For 10 crystals that contain lithium, the table gives the band gap and formation energy as calculated with r2SCAN+D3(BJ) in GPAW 26.7.0.

```
crystal               band gap (eV)  formation energy (eV/atom)
LiC12 (P6/mmm)                  0.0                      -0.092
LiZnN (half-Heusler)            1.1                      -0.422
LiBiF4 (R-3m)                   4.7                      -2.627
LiCdN (half-Heusler)            0.0                      -0.077
LiCl (CsCl type)                5.4                      -1.829
Rb2LiInCl6 (Fm-3m)              3.6                      -1.991
LiAlCd2Se4 (I-42m)              2.2                      -0.991
LiInS2 (P3m1)                   1.1                      -1.104
Li4Ga4Se7S (P3m1)               0.0                      -0.728
LiAuI4 (P2_1/c)                 0.7                      -0.758
```

In most cases, a larger band gap goes together with a lower formation energy. Compare LiZnN with LiAuI4: LiZnN has the larger band gap, 1.1 eV against 0.7 eV, while its formation energy of -0.422 eV/atom is higher than the -0.758 eV/atom of LiAuI4.

Whether all of these crystals can be made remains open, since calculations of this kind do not show it. Some exist only on paper.